# Crystals that contain sulfur and their elastic constant C11, elastic constant C44 and Debye temperature

Calculations with VASP at the PBEsol level furnish the elastic constant C11, elastic constant C44 and Debye temperature of the 10 crystals that contain sulfur collected in the following table.

```
crystal            C11 (GPa)  C44 (GPa)  elastic Debye temperature (K)
Hg3Te2S (P3m1)          67.5       11.8                         139.49
NaNbS2 (P6_3/mmc)      173.2       43.9                         447.41
LiGaS2 (P-3m1)         136.6       20.4                         389.45
LiCrS2 (P-3m1)         154.6       35.9                         482.96
CsLuS2 (R-3m)           88.0       29.3                         251.11
Hg4TeSe2S (P-42m)       60.7       18.8                         139.54
BaAg2S2 (P-3m1)        100.7       11.7                         215.11
Zn2HgS3 (R3m)          100.1       21.6                         256.62
AlPS4 (I-4)             46.0       26.9                         310.98
Zn2TeS (R3m)           101.1       23.2                         267.56
```

No crystal in the table exceeds LiCrS2 in Debye temperature (482.96 K), and none falls below Hg3Te2S (139.49 K). A higher elastic constant C44 tends to accompany a higher Debye temperature in this table. The tendency does not hold for CsLuS2 and LiGaS2. Although the elastic constant C44 of CsLuS2 is higher (29.3 GPa as against 20.4 GPa), its Debye temperature of 251.11 K is lower than the 389.45 K of LiGaS2. For the other crystals the mean Debye temperature is 337.80 K, while for the 3 that contain mercury it is 178.55 K.